Calculations with PBEsol in the unnamed code gave the change in volume per atom and maximum atomic spin moment shown here. The set covers 10 point defects in crystals that contain oxygen.

```
crystal    crystal structure                      defect  change in volume (%)  max. spin moment of an atom (μB)
LaAlO3                  R-3c                    12.5% Pb                  6.44                             0.211
GaBO3                   R-3c  Sn-doped, cell of 40 atoms                  4.17                             0.177
LaGaO3                  R-3c                     4.17% P                  3.67                             0.319
CaGe2O5                 Pbam  In-doped, cell of 32 atoms                  3.61                             0.170
AlAgO2                Pna2_1   P-doped, cell of 32 atoms                  3.54                             0.199
CaTa4O11              P6_322   P-doped, cell of 32 atoms                  1.59                             0.487
LuAsO4              I4_1/amd  Ge-doped, cell of 48 atoms                  0.34                             0.128
TiNi4GeO8              F-43m                     3.12% N                 -0.25                             1.511
NbBiO4                  Pnna  Ge-doped, cell of 48 atoms                 -0.37                             0.117
MgMn4O6                  P-1  Ru-doped, cell of 33 atoms                 -2.72                             3.649
```

Top of the range in maximum atomic spin moment: Ru-doped MgMn4O6, 3.649 μB. Bottom: Ge-doped NbBiO4, 0.117 μB. The maximum atomic spin moment and the change in volume per atom show no clear relation in this table.